This table holds calculated ionisation energy and mean nearest-neighbour distance for 11 single layers. The calculations used MS2 and were run in VASP.

| crystal | ionisation energy (eV) | mean nearest-neighbour distance (Å) |
|---|---|---|
| PbBr2 | 7.1 | 3.034 |
| BiSbTe3 | 5.2 | 3.005 |
| MoTe2 | 5.0 | 2.705 |
| WTe2 | 4.8 | 2.702 |
| Sb2S3 | 5.9 | 2.701 |
| ZrS2 | 6.7 | 2.567 |
| SnS2 | 7.0 | 2.564 |
| WSe2 | 5.2 | 2.525 |
| GaInSeS | 6.1 | 2.496 |
| TiS2 | 6.1 | 2.424 |
| GaN | 5.4 | 1.832 |

At the top of the ionisation energy range is PbBr2 with 7.1 eV, and at the bottom is WTe2 with 4.8 eV. There is no clear trend linking the ionisation energy to the mean nearest-neighbour distance in these results.